Using SevenNet 0.13.0 at the SevenNet-0 level, I obtained the density, Young's modulus and elastic constant C44 for 15 crystals that contain iridium, as tabulated below.

```
crystal      structure  density (g/cm³)  Young's modulus (GPa)  C44 (GPa)
InAgIr4O8        F-43m             10.0                     29       25.0
CoNiIrSi6         P3m1              6.3                     31        9.8
NiIrRuSi6         I4mm              6.6                     36       22.3
Al2CuIr         P4/mmm              9.4                     60       39.8
Sr2Ir3O8          R-3m              7.8                     80       22.3
CuIrO3            R-3c              9.4                    103       48.5
Ir3Ru7           P-6m2             15.0                    119       41.2
TaAlCoIr          P4mm             13.9                    122       56.0
Cu3Ir             R-3m             12.3                    122       30.6
Al2CuIrRu2      P4/mmm             10.4                    135       76.3
NiCu3PtIr         P3m1             13.4                    142       45.2
TaCo2Ir         P4/mmm             15.5                    168       72.1
Sr2IrSnO6       P4/mmm              7.2                    168       51.6
Ti2Al3IrRu4       P4mm              9.1                    175       68.4
Co3Ni3Ir           R3m             11.0                    200       61.9
```

Crystals with a higher Young's modulus tend to have a higher elastic constant C44 as well. An exception: Co3Ni3Ir has a higher Young's modulus than Al2CuIrRu2 (200 GPa against 135 GPa), yet its elastic constant C44 of 61.9 GPa is lower than the 76.3 GPa of Al2CuIrRu2.

The mean elastic constant C44 is 60.1 GPa for the 4 crystals that contain aluminium and 39.1 GPa for those that do not. Of all entries, Al2CuIrRu2 has the highest elastic constant C44 (76.3 GPa) and CoNiIrSi6 the lowest (9.8 GPa).